## Substitution energy, change in volume per atom and distance to the site's neighbours for a set of point defects in crystals that contain yttrium

The table lists substitution energy, change in volume per atom and distance to the site's neighbours for 9 point defects in crystals that contain yttrium. All values were obtained from r2SCAN calculations in the unnamed code.

```
crystal     crystal structure                      defect  substitution energy (eV)  change in volume (%)  mean distance to neighbours (Å)
YScSiO5                    C2  Cl-doped, cell of 32 atoms                     5.915                 2.547                            2.134
YSc5In2N8                 R3m   C-doped, cell of 48 atoms                     3.692                 0.492                            2.288
YB2C2                  P4/mbm  Sc-doped, cell of 40 atoms                     0.557                -1.240                            2.671
YSi3                   I4/mmm  As-doped, cell of 32 atoms                    -0.058                 0.836                            2.696
Y3Pd4                     R-3  Au-doped, cell of 28 atoms                     0.150                 0.596                            2.979
YP                  rock salt  Ba-doped, cell of 32 atoms                     3.017                 2.839                            3.006
Y3Ti3Al2C2               P4mm  In-doped, cell of 30 atoms                    -0.336                 0.503                            3.190
Y5Si3                P6_3/mcm  Sb-doped, cell of 32 atoms                    -0.828                 0.949                            3.278
YAl2              cubic Laves  La-doped, cell of 24 atoms                     0.377                 1.402                            3.335
```

The data show a tendency for substitution energy to be lower where distance to the site's neighbours is larger. Compared with As-doped YSi3, Ba-doped YP has a larger distance to the site's neighbours (3.006 Å versus 2.696 Å) and yet a higher substitution energy (3.017 eV versus -0.058 eV). Distances to the site's neighbours range from 2.134 Å for Cl-doped YScSiO5 to 3.335 Å for La-doped YAl2. Here the defects carry no charge, and their energies assume atoms are exchanged with the pure elements.